### Net spin moments per atom for a set of crystals of space group R3m

For 8 crystals of space group R3m, the net spin moments per atom were calculated with LDA. The calculations were run in GPAW, and the results are collected in the table below. Before these calculations, all structures were relaxed with PBE. Unlike the other columns, the mean atomic mass comes from the formula alone.

```json
[
  {"crystal": "Mn2CoCuSb2", "net moment per atom (μB)": 1.333, "mean atomic mass (u)": 79.3},
  {"crystal": "VGe2B", "net moment per atom (μB)": 0.669, "mean atomic mass (u)": 51.8},
  {"crystal": "TaNbMnMo3", "net moment per atom (μB)": 0.150, "mean atomic mass (u)": 102.8},
  {"crystal": "MgCr4S8", "net moment per atom (μB)": 0.768, "mean atomic mass (u)": 37.6},
  {"crystal": "K2RuBr3Cl3", "net moment per atom (μB)": 0.222, "mean atomic mass (u)": 58.4},
  {"crystal": "MgCr4Se8", "net moment per atom (μB)": 0.780, "mean atomic mass (u)": 66.5},
  {"crystal": "K2ReBr3Cl3", "net moment per atom (μB)": 0.333, "mean atomic mass (u)": 67.8},
  {"crystal": "Mn2FeCuSb2", "net moment per atom (μB)": 1.167, "mean atomic mass (u)": 78.8}
]
```

The net spin moment per atom ranges from 0.150 μB for TaNbMnMo3 to 1.333 μB for Mn2CoCuSb2. There is no discernible relation between the mean atomic mass and the net spin moment per atom in these data.